**Minimum direct gaps of crystals that contain scandium**

I calculated the minimum direct gaps of 17 crystals that contain scandium with PBEsol0, using VASP 6.6.1, and collect the results in the table below. For the geometries, I used structures relaxed beforehand with a different method, r2SCAN. Unlike the other columns, the mean atomic mass is not a result of the calculations but is fixed by the formula.

```json
[
  {"crystal": "La2ScAlO6 (C2/m)", "minimum direct gap (eV)": 6.212, "mean atomic mass (u)": 44.58},
  {"crystal": "YScAl2O6 (P-3m1)", "minimum direct gap (eV)": 6.613, "mean atomic mass (u)": 28.38},
  {"crystal": "Sc2Cd3SnO8 (Cm)", "minimum direct gap (eV)": 3.223, "mean atomic mass (u)": 48.13},
  {"crystal": "Sc2In2N3F3 (C2)", "minimum direct gap (eV)": 3.792, "mean atomic mass (u)": 41.86},
  {"crystal": "Sc5AlN6 (P4/mmm)", "minimum direct gap (eV)": 1.627, "mean atomic mass (u)": 27.98},
  {"crystal": "YScB4N6 (Cm)", "minimum direct gap (eV)": 4.040, "mean atomic mass (u)": 21.76},
  {"crystal": "La2ScAlO6 (P-6m2)", "minimum direct gap (eV)": 5.726, "mean atomic mass (u)": 44.58},
  {"crystal": "YScGa4N6 (Cm)", "minimum direct gap (eV)": 4.556, "mean atomic mass (u)": 41.40},
  {"crystal": "YScAl4N6 (Cm)", "minimum direct gap (eV)": 4.588, "mean atomic mass (u)": 27.15},
  {"crystal": "Sr2ScTaO6 (P4/mmm)", "minimum direct gap (eV)": 3.496, "mean atomic mass (u)": 49.71},
  {"crystal": "Sc5GaN6 (P4/mmm)", "minimum direct gap (eV)": 1.726, "mean atomic mass (u)": 31.55},
  {"crystal": "ScAlIn2N4 (Cm)", "minimum direct gap (eV)": 3.141, "mean atomic mass (u)": 44.70},
  {"crystal": "YScIn2N4 (Cm)", "minimum direct gap (eV)": 2.933, "mean atomic mass (u)": 52.44},
  {"crystal": "La2YScO6 (P-3m1)", "minimum direct gap (eV)": 4.060, "mean atomic mass (u)": 50.77},
  {"crystal": "Sc3Al3Ga2P8 (Cmm2)", "minimum direct gap (eV)": 2.318, "mean atomic mass (u)": 37.69},
  {"crystal": "ScAl4Ga3N8 (Cm)", "minimum direct gap (eV)": 5.044, "mean atomic mass (u)": 29.63},
  {"crystal": "ScTlSe2 (R-3m)", "minimum direct gap (eV)": 2.631, "mean atomic mass (u)": 101.82}
]
```

In this table I find no clear relation between the mean atomic mass and the minimum direct gap.

The calculations do not indicate which of these crystals can be synthesized, and some of them are purely hypothetical.